The following table gives the lattice parameter a, elastic constant C44 and elastic constant C11 for 9 crystals with the bcc structure. These values come from EAM calculations carried out in LAMMPS.

```
crystal  a (Å)  C44 (GPa)  C11 (GPa)
Mg        3.59         30      35.30
Au        3.26         53     148.75
Ag        3.28         55      94.32
Ti        3.29         77     120.12
Ta        3.30         82     261.03
Pd        3.12         84     165.17
Cu        2.87         88     131.33
Mo        3.15        113     449.38
W         3.16        161     514.76
```

A larger lattice parameter a is, in most cases, accompanied by a lower elastic constant C44. The trend does not hold for Ta and Au. Although the lattice parameter a of Ta is larger (3.30 Å compared with 3.26 Å), its elastic constant C44 is higher, at 82 GPa against 53 GPa.